**Computed Young's modulus and volume per atom of crystals of space group Cm that contain phosphorus**

We calculated the Young's modulus and volume per atom of 10 crystals of space group Cm that contain phosphorus with PET-OMat-S, using UPET 0.3.1, and collected the results in the table below. The mean atomic mass needs no calculation of this kind, since the formula fixes it.

\begin{tabular}{lrrr}
\hline
crystal & mean atomic mass (u) & Young's modulus (GPa) & volume per atom (Å³) \\
\hline
Al3InB2P6 & 33.60 & 137 & 18.20 \\
Al2Ga6PN7 & 37.58 & 218 & 12.43 \\
Al4GaAsP4 & 37.65 & 114 & 21.38 \\
Al5In3P4N4 & 41.21 & 135 & 16.91 \\
MnFeP2 & 43.18 & 251 & 11.60 \\
Y2AlGaP4 & 49.80 & 31 & 25.82 \\
AlGa5As3P3 & 57.77 & 106 & 22.27 \\
In5BP6 & 64.23 & 95 & 23.28 \\
AlIn4SbAs5P & 84.47 & 41 & 28.79 \\
Ta3NbAsP3 & 100.45 & 271 & 16.38 \\
\hline
\end{tabular}

- On the whole, the volume per atom goes down as the Young's modulus goes up: where the Young's modulus is higher, the volume per atom is mostly smaller.
- One exception is Al3InB2P6 compared with Al5In3P4N4: Al3InB2P6 has the higher Young's modulus of the two (137 GPa against 135 GPa), yet its volume per atom is larger (18.20 Å³ against 16.91 Å³).
- Of all the crystals listed, Ta3NbAsP3 has the highest Young's modulus at 271 GPa, while Y2AlGaP4 has the lowest at 31 GPa.